Maximum atomic spin moment and volume per atom for a set of crystals that contain iridium

Calculated with PBE+U in VASP 6.6.1, the maximum atomic spin moment and volume per atom of 10 crystals that contain iridium are summarized in the following table. Only the mean atomic mass is derived from the formula, not from the calculations.

| crystal | structure | max. spin moment of an atom (μB) | volume per atom (Å³) | mean atomic mass (u) |
|---|---|---|---|---|
| EuIr2Pb2 | P4/nmm | 6.74 | 24.4 | 190 |
| Gd6Ir6As17 | I-43m | 6.90 | 21.0 | 116 |
| Cr2IrO6 | P4_2/mnm | 2.82 | 10.6 | 44 |
| Gd2Al9RhIr2 | Cmcm | 6.93 | 17.0 | 75 |
| GdPt3IrAs6 | C2/c | 6.89 | 19.8 | 126 |
| Gd4Ir9Si5 | R-3m | 6.90 | 17.0 | 139 |
| EuGa3Ir2 | Cmcm | 6.73 | 19.1 | 124 |
| Sr3VIr2O9 | P6_3/mmc | 0.41 | 12.8 | 56 |
| Na3Ni2IrO6 | C2/m | 1.74 | 10.9 | 40 |
| Li5Fe2Ir2O10 | C2 | 4.24 | 10.0 | 36 |

Across the table, volume per atom and mean atomic mass broadly rise together. Exceptions do occur. Gd6Ir6As17 has a larger volume per atom than Gd4Ir9Si5 (21.0 Å³ against 17.0 Å³), yet its mean atomic mass is lower (116 u against 139 u). A mean volume per atom of 11.1 Å³ is found for the 4 crystals that contain oxygen, and one of 19.7 Å³ for all others. EuIr2Pb2 shows the largest volume per atom in the set, 24.4 Å³, and Li5Fe2Ir2O10 the smallest, 10.0 Å³.